Computed work function and density of states near the Fermi level for a set of films that contain tantalum

Calculated values of the work function and density of states near the Fermi level are presented for 11 films that contain tantalum. The calculations were carried out with VASP at the LDA level. The calculations employ structures relaxed in advance with PBEsol.

```
crystal,crystal structure,film,work function (eV),DOS within 0.2 eV of the Fermi level (states/eV per atom)
TaCo3(111),Cu3Au type,4.1 Å,5.056,1.92
Ti4Ta2Ni3(111),–,"10 Å, Ta at the surface",3.741,1.89
TaNbN(100),P4/nmm,7.8 Å,3.947,0.76
Ta3Mo9As4N8(10-10),–,"7 Å, As at the surface",5.267,0.64
Ta2C(11-20),–,"8 Å, Ta at the surface",3.908,0.64
Ta9Ga4Pb2(100),–,"10 Å, Pb at the surface",4.372,0.62
Ta3Si2Ge4(001),C222,20.0 Å,4.606,0.56
TaC(11-20),WC type,9.1 Å,4.376,0.55
TiTaSi3Ge(110),–,"8 Å, Ge at the surface",4.460,0.55
ScTaC2(11-20),R-3m,4.8 Å,4.201,0.49
Sc2TaN3(110),–,"10 Å, Ta at the surface",4.370,0.48
```

Of the crystals considered, TaCo3(111) has the highest density of states near the Fermi level, at 1.92 states/eV per atom, whereas Sc2TaN3(110) has the lowest, at 0.48 states/eV per atom. No clear relationship between the work function and the density of states near the Fermi level emerges from this table.